Here 7 crystals that contain gallium appear with their density, mean nearest-neighbour distance, band gap and formation energy, each computed with r2SCAN using VASP.

```
crystal      structure  density (g/cm³)  mean nearest-neighbour distance (Å)  band gap (eV)  formation energy (eV/atom)
GaInAu2S4        I-42m             6.49                               2.3790           0.00                       −0.41
MgGaIn2          I-4m2             6.03                               3.1249           0.00                       −0.02
Zr4Hf8AlGa3       Fmm2            10.21                               3.0012           0.00                       −0.17
Sr3Ga2S6        I4/mmm             3.75                               2.5172           0.00                       −1.58
NaAlGa3         P6/mmm             4.54                               2.8019           0.00                       −0.03
GaIn3Sb2As2         Cm             5.55                               2.6057           0.00                       −0.30
Ga3Sb2As          P3m1             5.44                               2.5529           0.00                       −0.27
```

Of all entries, MgGaIn2 reaches the highest formation energy (−0.02 eV/atom), while Sr3Ga2S6 stays at the lowest (−1.58 eV/atom). A larger mean nearest-neighbour distance tends to go with a higher formation energy. Zr4Hf8AlGa3 and NaAlGa3 go against this tendency: Zr4Hf8AlGa3 has the larger mean nearest-neighbour distance (3.0012 Å against 2.8019 Å), yet its formation energy is lower (−0.17 eV/atom against −0.03 eV/atom).

Such calculations leave open whether all these crystals can be made, and several of them exist only as calculated structures.